Table of maximum zone-centre phonon frequency without LO shift, elastic constant C12, minimum optical phonon frequency and elastic constant C11 for crystals that contain silicon

What follows is a table of maximum zone-centre phonon frequency without LO shift, elastic constant C12, minimum optical phonon frequency and elastic constant C11 for 12 crystals that contain silicon, computed with UPET at the PET-MAD-S 1.6 level.

| crystal | max. phonon at Γ, no LO shift (cm⁻¹) | C12 (GPa) | min. optical phonon at Γ (cm⁻¹) | C11 (GPa) |
|---|---|---|---|---|
| SiSn2Pb5 (P3m1) | 296 | 29 | 18.4 | 55.60 |
| K2HgSiSe4 (I-4) | 406 | 31 | 23.4 | 43.05 |
| Si3Ge5Pb2 (R3m) | 393 | 36 | 22.8 | 101.33 |
| Si5Ge6Sn3 (R3m) | 464 | 41 | 31.7 | 114.03 |
| CdSiSb2 (P3m1) | 351 | 43 | 36.9 | 61.89 |
| TaSiGe2 (R3m) | 357 | 45 | 26.0 | 80.48 |
| Cu2HgSiS4 (I-4) | 458 | 61 | 46.2 | 95.43 |
| Si5Sn3C6 (R3m) | 1094 | 91 | 13.3 | 159.12 |
| RuSiGe (P4/nmm) | 417 | 106 | 102.6 | 241.92 |
| WMoSi4 (P4/nmm) | 447 | 111 | 96.3 | 372.79 |
| Ta2Mo2Si7Ge (P4mm) | 407 | 116 | 86.1 | 312.50 |
| Cd2SiGeO6 (R3) | 748 | 156 | 120.2 | 353.02 |

- Among the crystals listed, the highest elastic constant C12 belongs to Cd2SiGeO6 (156 GPa) and the lowest elastic constant C12 to SiSn2Pb5 (29 GPa).
- As a rule, though not without exceptions, the crystals whose elastic constant C11 is higher are also those whose elastic constant C12 is higher.
- Set against CdSiSb2, Si3Ge5Pb2 breaks the pattern: with 101.33 GPa its elastic constant C11 is higher than the 61.89 GPa of CdSiSb2, but with 36 GPa its elastic constant C12 is lower than the 43 GPa of CdSiSb2.
- A further exception is Si5Ge6Sn3, which has a higher elastic constant C11 than TaSiGe2 (114.03 GPa against 80.48 GPa), yet its elastic constant C12, at 41 GPa, is lower than that of TaSiGe2, which is 45 GPa.